For 8 crystals of space group P3m1 that contain nitrogen, the Fermi velocity and net spin moment per atom given below were obtained from PBEsol calculations performed with Quantum ESPRESSO 7.5. The mean atomic mass listed in the table follows from the composition and requires no calculation.

\begin{tabular}{lrrr}
\hline
crystal & mean atomic mass (u) & mean Fermi velocity (×10⁵ m/s) & net moment per atom (μB) \\
\hline
VMoN2 & 43.73 & 2.34 & 0.014 \\
TiAlN2 & 25.72 & 1.88 & 0.036 \\
TiWCN & 64.43 & 2.35 & 0.145 \\
TiVCN & 31.21 & 2.15 & 0.151 \\
CrMoN2 & 43.99 & 2.58 & 0.389 \\
ZrCrCN & 42.31 & 2.35 & 0.410 \\
VAlAsN & 41.71 & 3.12 & 0.511 \\
HfCrN2 & 64.62 & 3.78 & 0.556 \\
\hline
\end{tabular}

The largest net spin moment per atom in the table is that of HfCrN2, at 0.556 μB, whereas VMoN2, at 0.014 μB, has the smallest. The Fermi velocity tends to be higher where the net spin moment per atom is larger, although the trend is not strict. One departure from the trend involves TiAlN2 and VMoN2: TiAlN2 has the larger net spin moment per atom of the two (0.036 μB versus 0.014 μB) but the lower Fermi velocity (1.88 ×10⁵ m/s versus 2.34 ×10⁵ m/s). Those 3 crystals that contain chromium show a mean net spin moment per atom of 0.452 μB, whereas the others show 0.171 μB.